A table of static permittivity, refractive index and Poisson's ratio for crystals that contain zirconium

This table gives calculated static permittivity, refractive index and Poisson's ratio for 7 crystals that contain zirconium. The calculations used PBE+D3(BJ) and were run in VASP.

\begin{tabular}{lrrrr}
\hline
crystal & structure & static relative permittivity & long-wavelength refractive index & Poisson's ratio \\
\hline
ZrHfCl8 & P2 & 5.9 & 1.82 & 0.2642 \\
ZrSnCl8 & P2 & 6.9 & 1.85 & 0.2668 \\
ZrTiCl8 & P2 & 6.6 & 1.91 & 0.2687 \\
ZrNCl & Pmmn & 17.6 & 2.34 & 0.2046 \\
ZrBrN & Pmmn & 16.7 & 2.41 & 0.2144 \\
ZrHf2TiBr4N4 & Fmm2 & 23.9 & 2.51 & 0.2124 \\
ZrHfS4 & P-3m1 & 34.0 & 3.10 & 0.2119 \\
\hline
\end{tabular}

Of all entries, ZrTiCl8 has the highest Poisson's ratio (0.2687) and ZrNCl the lowest Poisson's ratio (0.2046). As a rule, a higher static permittivity comes with a lower Poisson's ratio here, with some exceptions. ZrSnCl8 and ZrHfCl8 are an exception. ZrSnCl8 has a higher static permittivity than ZrHfCl8 (6.9 and 5.9), but a higher Poisson's ratio (0.2668 and 0.2642). Crystals that contain nitrogen (3 of them) average 0.2105 in Poisson's ratio, against 0.2529 for the remainder.